# Crystals that contain molybdenum and their calculated volume per atom and density of states near the Fermi level

For 9 crystals that contain molybdenum, the table gives the volume per atom and density of states near the Fermi level as obtained from PBEsol calculations carried out with GPAW 26.7.0.

```
crystal              volume per atom (Å³)  DOS within 0.2 eV of the Fermi level (states/eV per atom)
Ta2MoSi5Ge (Cm)                      14.3                                                      0.239
KMoSO (R3m)                          15.2                                                      0.451
Nb2WMo2 (R-3m)                       16.2                                                      0.528
ZrHfMo4 (F-43m)                      17.7                                                      0.542
IrMo (Pmma)                          14.5                                                      0.673
CrMo (Cmmm)                          13.4                                                      0.765
MoS (NiAs type)                      14.0                                                      0.931
Cr2Mo (cubic Laves)                  12.7                                                      1.557
NbCo4Mo (F-43m)                      12.0                                                      1.813
```

The largest volume per atom in the table belongs to ZrHfMo4 (17.7 Å³), the smallest to NbCo4Mo (12.0 Å³). As a rule, though not always, a crystal with a higher density of states near the Fermi level has a smaller volume per atom. ZrHfMo4 and Ta2MoSi5Ge show that the rule can fail. The density of states near the Fermi level is higher for ZrHfMo4 (0.542 states/eV per atom) than for Ta2MoSi5Ge (0.239 states/eV per atom), whereas the volume per atom is larger for ZrHfMo4 (17.7 Å³) than for Ta2MoSi5Ge (14.3 Å³).